The table lists mean nearest-neighbour distance and surface energy for 8 films with (110) faces, calculated with MACE-MPA-0 in MACE 0.3.16.

| crystal | crystal structure | film | mean nearest-neighbour distance (Å) | surface energy (J/m²) |
|---|---|---|---|---|
| ZnCo2Ge(110) | Heusler | 4.0 Å | 2.4704 | 1.3 |
| CaB6(110) | Pm-3m | 14.6 Å | 1.8608 | 2.5 |
| MnAlAu2(110) | Heusler | 6.8 Å | 2.7561 | 0.8 |
| ScTaAlGa(110) | Pmm2 | 7.1 Å | 2.7523 | 1.4 |
| HfTi2CN2(110) | I4/mmm | 4.4 Å | 2.0994 | 1.7 |
| NaCl(110) | rock salt | 15.8 Å | 2.8041 | 0.4 |
| SnSe(110) | rock salt | 6.3 Å | 2.9455 | 0.4 |
| Fe3Co2Ni(110) | P4/mmm | 8.0 Å | 2.4210 | 2.3 |

Where the mean nearest-neighbour distance is larger, the surface energy is lower in most cases. ScTaAlGa(110) and ZnCo2Ge(110) run against this: ScTaAlGa(110) has the larger mean nearest-neighbour distance (2.7523 Å against 2.4704 Å), yet its surface energy is higher, 1.4 J/m² against 1.3 J/m².